# Distance to the site's neighbours and density of states near the Fermi level of point defects in crystals that contain niobium from calculation

Calculations with the unnamed code at the r2SCAN level yielded the distance to the site's neighbours and density of states near the Fermi level reported below for 8 point defects in crystals that contain niobium.

```
crystal,crystal structure,defect,mean distance to neighbours (Å),DOS within 0.4 eV of the Fermi level (states/eV per atom)
Ta2Nb4C3,Cm,"Mo-doped, cell of 27 atoms",2.1621,0.34
NbN,WC type,12.5% Mo,2.2070,0.16
Nb2C,CdI2 type,"Si-doped, cell of 27 atoms",2.3711,0.47
NbIr3,Cu3Au type,4.17% Co,2.7248,0.41
TaNb3Al12,P2/m,"Ni-doped, cell of 32 atoms",2.7845,0.30
Ta2NbW5,P2/m,12.5% Hf,2.8262,0.59
Nb,bcc,"La-doped, cell of 32 atoms",2.9548,1.34
Nb3Te,Pm-3n,"I-doped, cell of 32 atoms",2.9556,0.52
```

Among the crystals in the table, I-doped Nb3Te has the largest distance to the site's neighbours (2.9556 Å), whereas Mo-doped Ta2Nb4C3 has the smallest (2.1621 Å). Across the table, the density of states near the Fermi level generally follows the distance to the site's neighbours: where the distance to the site's neighbours is larger, the density of states near the Fermi level is usually higher too. This trend does not hold for every pair, however. Of Ni-doped TaNb3Al12 and Si-doped Nb2C, Ni-doped TaNb3Al12 has the larger distance to the site's neighbours (2.7845 Å against 2.3711 Å), yet its density of states near the Fermi level (0.30 states/eV per atom) is lower than that of Si-doped Nb2C (0.47 states/eV per atom). With distances to the site's neighbours of 2.9548 Å and 2.9556 Å, La-doped Nb and I-doped Nb3Te are nearly alike in this respect, whereas their densities of states near the Fermi level, 1.34 states/eV per atom and 0.52 states/eV per atom, are clearly not.